Using UPET with PET-OMAD-S, the mean nearest-neighbour distance and density were calculated for 11 crystals of space group R-3m that contain gallium, and the table below presents them side by side. Mean atomic mass is included for comparison, but it comes from the formula and not from the calculations.

| crystal | mean nearest-neighbour distance (Å) | mean atomic mass (u) | density (g/cm³) |
|---|---|---|---|
| Li3Ga2 | 2.643 | 32 | 3.628 |
| AlGa | 2.833 | 48 | 4.816 |
| ZnAlGa | 2.565 | 54 | 5.098 |
| GaAs | 2.455 | 72 | 5.211 |
| Sc2AlGa3 | 2.754 | 54 | 5.291 |
| Ga | 2.522 | 70 | 5.410 |
| CsGa7 | 2.698 | 78 | 5.742 |
| Ga2PN | 2.278 | 46 | 5.971 |
| Ga2Te3 | 2.775 | 104 | 6.745 |
| GaInTe2 | 2.966 | 110 | 6.834 |
| GaInSb2 | 2.891 | 107 | 7.045 |

Of all the crystals in the table, GaInSb2 has the highest density, at 7.045 g/cm³, whereas Li3Ga2 has the lowest density, at 3.628 g/cm³. The table suggests that the mean atomic mass follows the density in the same direction, so that a higher density generally goes along with a higher mean atomic mass.

Ga2PN and GaAs run against this tendency. Ga2PN has the higher density (5.971 g/cm³ against 5.211 g/cm³), while its mean atomic mass of 46 u is lower than the 72 u of GaAs. One might expect the heavier atoms of GaAs to make it the denser crystal, but GaAs is in fact less dense than Ga2PN. Each of its atoms occupies more space, 23.05 Å³ compared with 12.82 Å³, and because density is mean atomic mass over volume per atom, this larger volume outweighs the greater mass.